For 8 crystals of space group Pm-3m, the density, mean nearest-neighbour distance, minimum optical phonon frequency and maximum zone-centre phonon frequency without LO shift were calculated with PBE using VASP 6.6.1 and are given below.

```
crystal,density (g/cm³),mean nearest-neighbour distance (Å),min. optical phonon at Γ (cm⁻¹),"max. phonon at Γ, no LO shift (cm⁻¹)"
Mg3PbS4,4.097,2.745,68.3,251.48
Ca3BiN,4.795,2.662,95.6,286.14
Ba3PbF8,5.433,2.646,62.6,311.22
Ca3GeO,3.252,2.567,-43.6,326.42
Ti3AlSi,3.397,2.489,-84.1,601.62
Ca3CdF8,3.815,2.386,44.6,380.31
Cu3HgC,10.344,2.174,93.9,546.59
ZnNi3N,7.932,2.040,143.1,578.46
```

Among the crystals listed, ZnNi3N has the highest minimum optical phonon frequency, at 143.1 cm⁻¹, and Ti3AlSi the lowest, at −84.1 cm⁻¹. Crystals with a higher density tend to have a higher minimum optical phonon frequency as well. One departure is seen for Ba3PbF8, whose density of 5.433 g/cm³ is higher than the 4.097 g/cm³ of Mg3PbS4, while its minimum optical phonon frequency of 62.6 cm⁻¹ is lower than the 68.3 cm⁻¹ of Mg3PbS4.

In the table, negative phonon frequencies denote imaginary frequencies, which indicate that the structure is not stable in this form.